Here you find 17 point defects in crystals that contain cadmium with their maximum gap near the Fermi level and distance to the site's neighbours, each calculated with PBEsol in VASP 6.6.1.

\begin{tabular}{lrrrr}
\hline
crystal & crystal structure & defect & max. gap near the Fermi level (eV) & mean distance to neighbours (Å) \\
\hline
ZnCdSe2 & P-4m2 & B-doped, cell of 32 atoms & 0.642 & 2.12 \\
CsCdF3 & cubic perovskite & Rb-doped, cell of 40 atoms & 3.169 & 3.12 \\
ZnCdTe2 & P3m1 & 5.56\% As & 0.730 & 2.46 \\
Cd2TeSe & R3m & 25\% P & 0.231 & 2.50 \\
CdTe & R3m & 25\% Cl, +1\% biaxial strain in the (111) plane & 0.402 & 2.79 \\
Al4CdO7 & C2/c & 12.5\% Hg & 2.175 & 2.20 \\
Zn3Cd2Te5 & I-4m2 & 10\% I & 0.776 & 2.92 \\
Cd2As3I & C2/c & Te-doped, cell of 36 atoms & 0.657 & 2.85 \\
MgCd2HgTe4 & Cm & 25\% Cu & 0.517 & 2.57 \\
Cd5TeSe4 & Imm2 & Ag-doped, cell of 30 atoms & 0.358 & 2.59 \\
TiCd2SnO6 & R3 & Sb-doped, cell of 40 atoms & 1.451 & 2.29 \\
Cd4SeS3 & P3m1 & Al-doped, cell of 32 atoms & 0.540 & 2.32 \\
MgCdTe2 & R3m & Zn-doped, −2\% biaxial strain in the (0001) plane, cell of 28 atoms & 1.252 & 2.64 \\
MgCdSn2O6 & R3 & 16.7\% N & 0.701 & 2.19 \\
Al2CdSe4 & I-4 & Bi-doped, cell of 35 atoms & 1.529 & 2.86 \\
ZrCdN2 & R-3m & S-doped, cell of 28 atoms & 1.763 & 2.59 \\
MgTi2CdO6 & R3 & Ta-doped, cell of 40 atoms & 3.178 & 2.00 \\
\hline
\end{tabular}

In this table the distance to the site's neighbours does not follow the maximum gap near the Fermi level in any clear way. The mean distance to the site's neighbours is 2.17 Å for the 4 crystals that contain oxygen and 2.64 Å for the rest. With maximum gaps near the Fermi level of 3.169 eV and 3.178 eV, Rb-doped CsCdF3 and Ta-doped MgTi2CdO6 are close in maximum gap near the Fermi level, yet their distances to the site's neighbours (3.12 Å against 2.00 Å) are clearly apart. The distance to the site's neighbours ranges from 2.00 Å for Ta-doped MgTi2CdO6 up to 3.12 Å for Rb-doped CsCdF3.